## Data brief: density of states near the Fermi level and volume per atom of crystals of space group Amm2

Calculations with PBEsol in VASP 6.6.1 gave the density of states near the Fermi level and volume per atom of 9 crystals of space group Amm2, which are listed in the table.

```
crystal,DOS within 0.2 eV of the Fermi level (states/eV per atom),volume per atom (Å³)
La2AuPt,0.82,25.39
Ga3SbN4,0.23,12.76
MnFeCo3Pd3,0.98,12.54
Ti3Ga2Cu3B,0.69,13.20
CuAuPt4Sn2,0.36,16.14
In2W2BC,0.47,14.52
HfSi3Ge2C2,0.22,16.14
Ag3Sn4,0.37,22.21
TiPtSi4,0.52,14.02
```

Across the entries, the density of states near the Fermi level and the volume per atom varied without a clear pattern between them. Of all entries, La2AuPt gave the largest volume per atom (25.39 Å³) and MnFeCo3Pd3 the smallest (12.54 Å³).